We calculated the density and lattice parameter a of 6 crystals of space group Cmm2 that contain tin using PBEsol as implemented in Quantum ESPRESSO 7.5. The table below collects the values.

```
crystal,density (g/cm³),a (Å)
Si5GeSn2,3.97,8.074
Si5Sn2C,4.01,7.599
Si5Sn2Pb,4.79,8.212
Si2GeSnO8,5.61,6.141
TiSiSn2O8,5.78,6.461
SiGeSn2O8,6.25,6.408
```

The lattice parameter a ranged from 6.141 Å for Si2GeSnO8 to 8.212 Å for Si5Sn2Pb. Broadly, the crystals with the higher densities were those with the smaller lattice parameters a. The tendency did not hold for Si5Sn2Pb and Si5GeSn2. Although Si5Sn2Pb had the higher density, 4.79 g/cm³ against 3.97 g/cm³, its lattice parameter a was larger (8.212 Å against 8.074 Å). The 3 crystals that contain oxygen had a mean lattice parameter a of 6.337 Å, the rest one of 7.962 Å.